## Crystals that contain nitrogen: minimum direct gaps

The table below lists minimum direct gaps for 10 crystals that contain nitrogen, calculated with LAK in VASP 6.6.1. Structural relaxation was done separately, with PBE, before these runs. The mean atomic mass column is derived from the formula and was not calculated.

| crystal | minimum direct gap (eV) | mean atomic mass (u) |
|---|---|---|
| AlIn2N3 (P-3m1) | 1.75 | 49.8 |
| AlBN2 (Cm) | 4.33 | 16.5 |
| Sr2LaTaN4 (C2/m) | 1.09 | 68.9 |
| YAlBN3 (P3m1) | 2.30 | 28.1 |
| CdGeAsN (P3m1) | 0.44 | 68.5 |
| Al4In4P7N (Cm) | 0.52 | 49.9 |
| Si2GeN4 (I-42d) | 4.06 | 26.4 |
| YIn3N4 (Pm-3m) | 0.42 | 61.2 |
| ZrSi4GeN8 (R3m) | 2.11 | 27.7 |
| Al5BN6 (R32) | 4.56 | 19.1 |

Minimum direct gap is largest for Al5BN6 (4.56 eV) and smallest for YIn3N4 (0.42 eV). In most pairs of crystals, the one with the larger minimum direct gap has the lower mean atomic mass. The tendency does not hold for Sr2LaTaN4 and YIn3N4. With minimum direct gap values of 1.09 eV and 0.42 eV, the mean atomic mass of Sr2LaTaN4 is higher: 68.9 u against 61.2 u. Of the crystals, 3 contain boron. Their minimum direct gap averages 3.73 eV, against 1.48 eV for the remainder.